**Computed distance to the site's neighbours and change in volume per atom of selected point defects in crystals that contain selenium**

This table gives calculated values of the distance to the site's neighbours and change in volume per atom for 11 point defects in crystals that contain selenium. All calculations were carried out with PBE+D3(BJ) in Quantum ESPRESSO.

| crystal | crystal structure | defect | mean distance to neighbours (Å) | change in volume (%) |
|---|---|---|---|---|
| Bi6TeSe5 | P3m1 | Cl-doped, cell of 36 atoms | 2.94 | 0.60 |
| BiSbTe2Se | R3m | 14.3% Ge | 2.99 | -0.91 |
| BiSb3Se6 | R3m | 4.17% Br | 2.98 | 1.30 |
| MgSe3N | R-3 | 25% O | 2.03 | 1.51 |
| BiSb3Te4Se2 | R3m | 16.7% Sn | 3.05 | -0.54 |
| Bi2TeSe | P3m1 | Cl-doped, cell of 36 atoms | 3.20 | -0.01 |
| InSe | R3m | Zn-doped, cell of 28 atoms | 2.51 | -1.84 |
| GaIn3Se2S2 | P3m1 | 12.5% Cl, −3% biaxial strain in the (0001) plane | 2.59 | 0.32 |
| Bi2Se3 | R-3m | 8.33% Cl, −1% biaxial strain in the (0001) plane | 2.90 | 0.55 |
| Sb4Te5Se | Pm | 20% P | 2.91 | -6.98 |
| Bi3Te2Se | P3m1 | 12.5% S | 2.81 | -0.52 |

No clear trend links the distance to the site's neighbours to the change in volume per atom in these results. The distance to the site's neighbours hardly distinguishes Bi2Se3 with 8.33% Cl from Sb4Te5Se with 20% P, with 2.90 Å against 2.91 Å. The change in volume per atom, by contrast, is 0.55 % for Bi2Se3 with 8.33% Cl and -6.98 % for Sb4Te5Se with 20% P. The change in volume per atom ranges from -6.98 % for Sb4Te5Se with 20% P to 1.51 % for MgSe3N with 25% O.